The table below lists the density and volume per atom of 10 crystals of space group P-3m1 that contain ruthenium, as calculated with PBEsol in GPAW. The mean atomic mass in the table is not a result of the calculations. It follows directly from the chemical formula.

```
crystal     density (g/cm³)  volume per atom (Å³)  mean atomic mass (u)
Ni2RuGe6               7.70                15.675                 72.69
Zr2AlRu3               9.07                15.645                 85.44
Al2Ru                  5.82                14.746                 51.68
ZrAl2Ru3               8.58                14.465                 74.73
Ba3Ru2PbO9             7.51                14.238                 64.35
Ba3SrRu2O9             6.60                14.193                 56.38
PtRu2                 15.79                13.925                132.41
RhRu                  12.55                13.495                101.99
CoRu2                 11.57                12.485                 87.02
NbCrRu4N6              9.24                 9.481                 52.77
```

Among these crystals, PtRu2 has the highest density and Al2Ru the lowest. A general tendency may be observed here: the higher the mean atomic mass, the higher, as a rule, the density. The tendency does not hold in every case. Compare Ni2RuGe6 and NbCrRu4N6: the former has the higher mean atomic mass (72.69 u against 52.77 u), but its density is lower (7.70 g/cm³ against 9.24 g/cm³). The atoms of Ni2RuGe6 occupy 15.675 Å³ each, compared with 9.481 Å³ for those of NbCrRu4N6. This difference in volume is what makes Ni2RuGe6 less dense than NbCrRu4N6, even though its atoms are heavier on average.